Calculated outward shift of the neighbours and maximum shift of a host atom for point defects in crystals that contain hafnium

The values in this table are outward shift of the neighbours and maximum shift of a host atom for 10 point defects in crystals that contain hafnium, calculated in the unnamed code at the r2SCAN level.

```
crystal     crystal structure                                             defect  mean outward shift of neighbours (Å)  max. shift of a host atom (Å)
ZrHfO4                  P-4m2         O vacancy (next to 2 Zr), cell of 47 atoms                                -0.119                            0.2
Zr3HfNb2N6              P-6m2                Zr-on-Hf antisite, cell of 48 atoms                                 0.019                            0.0
Hf2AgSb3                P-4m2                Ag-on-Hf antisite, cell of 24 atoms                                 0.030                            0.2
Hf8C5                    R-3m          C vacancy (site 3 of 3), cell of 25 atoms                                 0.057                            0.1
Zr7HfN8                  C2/m         Zr vacancy (site 4 of 4), cell of 31 atoms                                 0.098                            0.1
HfTiSe4                    Pc                       Hf vacancy, cell of 23 atoms                                 0.107                            0.8
HfTi2WO8                 Cmm2         Ti vacancy (site 2 of 2), cell of 23 atoms                                 0.170                            0.3
HfVN2                   P-6m2                        V vacancy, cell of 31 atoms                                 0.203                            0.3
HfO2                   Pca2_1                       Hf vacancy, cell of 23 atoms                                 0.213                            0.8
HfZn2SnO6                  R3  Sn-on-Zn antisite (site 2 of 2), cell of 40 atoms                                 0.308                            0.3
```

The outward shift of the neighbours and the maximum shift of a host atom broadly move together here. A larger outward shift of the neighbours usually means a larger maximum shift of a host atom, though not in every case. The trend does not hold everywhere. The Sn-on-Zn antisite in HfZn2SnO6 has a larger outward shift of the neighbours than the Hf vacancy in HfTiSe4 (0.308 Å vs. 0.107 Å), and still its maximum shift of a host atom (0.3 Å) is smaller than that of the Hf vacancy in HfTiSe4 (0.8 Å). At the top end of the outward shift of the neighbours column sits the Sn-on-Zn antisite in HfZn2SnO6 with 0.308 Å. At the bottom end sits the O vacancy in ZrHfO4 with -0.119 Å. The 3 crystals that contain zirconium have a mean outward shift of the neighbours of -0.001 Å, while the rest average 0.155 Å.